In MACE, we ran MACE-MPA-0 calculations on 6 crystals that contain scandium. The table holds the resulting formation energy, volume per atom and minimum optical phonon frequency.

```
crystal	structure	formation energy (eV/atom)	volume per atom (Å³)	min. optical phonon at Γ (cm⁻¹)
Sc2TeS2	Immm	-1.678	25.4	48.33
BaSc2ZrS4	C2/m	-1.722	22.3	53.27
Sc2Al2As3N	I4/mmm	-0.793	18.0	-77.84
Rb2ScTa2O8	P4/mmm	-2.503	16.5	-298.78
KScZr2O6	P4/mmm	-2.940	14.1	-315.25
Y2Sc2GaN5	R3m	-1.418	12.4	70.52
```

The largest volume per atom in the table belongs to Sc2TeS2 and the smallest volume per atom to Y2Sc2GaN5. No clear connection between the volume per atom and the formation energy can be seen in this table.

Frequencies listed with a minus sign are imaginary frequencies. When one appears, the structure is not stable in the form given here. Whether all of these crystals can be made is not something these calculations can show. Some exist only as computed structures.